Calculated maximum atomic spin moment and formation energy are given here for 9 crystals of space group R-3. The method is PBE+U, and the program is VASP 6.6.1. No calculation enters the mean atomic mass. It is fixed by the composition.

```
crystal	max. spin moment of an atom (μB)	formation energy (eV/atom)	mean atomic mass (u)
Gd3CoAu5	6.95	-0.60	168
BaCo2Bi2O8	2.66	-1.52	62
Sr4VRe2O12	1.72	-2.77	51
MnNi6Ag6O14	3.33	-0.85	47
Cr8TlO13	2.92	-2.14	38
CrPtB2O6	3.05	-2.09	36
NaV4Fe3O12	3.71	-2.13	29
Sr2Al6NiO12	1.79	-2.86	28
Na6Mn7O14	3.92	-1.99	28
```

- Of the crystals in the table, Gd3CoAu5 has the highest formation energy, at −0.60 eV/atom. The lowest formation energy belongs to Sr2Al6NiO12, at −2.86 eV/atom.
- Crystals with a higher formation energy mostly have a larger maximum atomic spin moment as well. The rule has exceptions.
- Compare BaCo2Bi2O8 with NaV4Fe3O12. The formation energy of BaCo2Bi2O8 is higher: −1.52 eV/atom against −2.13 eV/atom. The maximum atomic spin moment of BaCo2Bi2O8 is smaller: 2.66 μB against 3.71 μB.